The table lists the density, density of states near the Fermi level and formation energy of 13 crystals that contain copper, which we calculate with PBEsol in GPAW. Unlike the other columns, the mean atomic mass depends only on the formula.

```
crystal,density (g/cm³),mean atomic mass (u),DOS within 0.2 eV of the Fermi level (states/eV per atom),formation energy (eV/atom)
CaCuSe2 (P4/mmm),4.87,65.39,0.3,-0.892
Al3Cu2Ag (P4/mmm),6.19,52.65,0.3,-0.121
Cu3Se2 (P4mm),7.10,69.72,0.5,-0.100
In2Cu (C2/m),8.17,97.73,0.3,0.086
ZrCuSn2 (P4/nmm),8.36,98.05,0.5,-0.409
CoNi2Cu (F-43m),9.26,59.97,1.1,0.156
Al2CuPt (P2_1),9.30,78.15,0.3,-0.634
TiCu6W (Pmm2),10.19,76.62,0.4,0.124
InCuAu (half-Heusler),10.57,125.11,0.4,0.005
CuPbBi2 (P4/mmm),11.25,172.18,0.5,0.144
CuAu2Sn (P-6m2),12.31,144.05,0.3,0.038
Cu2AgPt (P2/m),12.91,107.51,0.3,0.000
CuAu2 (P6_3/mmc),16.26,152.50,0.3,0.006
```

Where the density is higher, the mean atomic mass is usually higher too. One exception involves TiCu6W and ZrCuSn2. The density of TiCu6W is higher (10.19 g/cm³ against 8.36 g/cm³), but its mean atomic mass is lower (76.62 u against 98.05 u). Although the atoms of ZrCuSn2 are heavier than those of TiCu6W, ZrCuSn2 has the lower density. Density is mean atomic mass over volume per atom, and the volume per atom of ZrCuSn2 (19.47 Å³) exceeds that of TiCu6W (12.49 Å³). For the 3 crystals that contain gold, the mean density is 13.05 g/cm³, while the remaining crystals average 8.76 g/cm³. The density ranges from 4.87 g/cm³ for CaCuSe2 to 16.26 g/cm³ for CuAu2.